Below are band gap, formation energy and mean nearest-neighbour distance of 7 crystals of space group Fm-3m. All values come from vdW-DF-cx calculations run in SIESTA.

| crystal | band gap (eV) | formation energy (eV/atom) | mean nearest-neighbour distance (Å) |
|---|---|---|---|
| AgW3 | 0.00 | 0.675 | 2.76 |
| Li3La | 0.00 | 0.234 | 3.23 |
| NiCu6Pt | 0.00 | -0.033 | 2.56 |
| Cd6Mo | 0.00 | 0.165 | 2.96 |
| Cu6PdPt | 0.00 | -0.115 | 2.60 |
| Ba2HfTiO6 | 2.43 | -3.670 | 2.17 |
| CaSnF6 | 5.07 | -3.046 | 2.04 |

The mean nearest-neighbour distance and the formation energy tend to rise together, with some exceptions. Li3La and AgW3 run against this: Li3La has the larger mean nearest-neighbour distance (3.23 Å against 2.76 Å), yet its formation energy is lower, 0.234 eV/atom against 0.675 eV/atom.